### Values of surface energy, electron affinity and minimum direct gap for a set of films with (001) faces

Each row of the table is one of 10 films with (001) faces. The surface energy, electron affinity and minimum direct gap are given for each. The calculations used PBE and were run in the unnamed code.

```
crystal      crystal structure    film  surface energy (J/m²)  electron affinity (eV)  minimum direct gap (eV)
RbCl(001)            rock salt  13.4 Å                   0.10                   1.307                    4.696
BaF2(001)                 Pnma  12.0 Å                   0.36                   0.967                    5.945
WPbO4(001)              I4_1/a   9.2 Å                   0.26                   3.926                    3.397
SnF2(001)             P4_12_12  10.7 Å                   0.13                   2.288                    3.307
GeO2(001)                 C2/m  12.8 Å                   0.32                   5.846                    1.725
MgTe(001)            rock salt   9.0 Å                   0.26                   4.518                    1.245
RbBiO2(001)               C2/c  12.6 Å                   0.25                   2.227                    2.098
SrMgO2(001)               Pnma   5.7 Å                   0.91                   2.309                    3.015
LiBr(001)            rock salt  13.8 Å                   0.10                   1.775                    4.890
PdTe2(001)                Pa-3   6.7 Å                   0.18                   4.676                    0.444
```

Now compare minimum direct gap and electron affinity. Crystals with a larger minimum direct gap mostly have a smaller electron affinity. This is a tendency, not a strict rule. The trend does not hold for every pair. Compare WPbO4(001) with RbBiO2(001). The minimum direct gap of WPbO4(001) is 3.397 eV, that of RbBiO2(001) is 2.098 eV. But the electron affinity of WPbO4(001) is larger, at 3.926 eV against 2.227 eV. Which crystal has the largest electron affinity? It is GeO2(001), at 5.846 eV. The smallest belongs to BaF2(001), at 0.967 eV.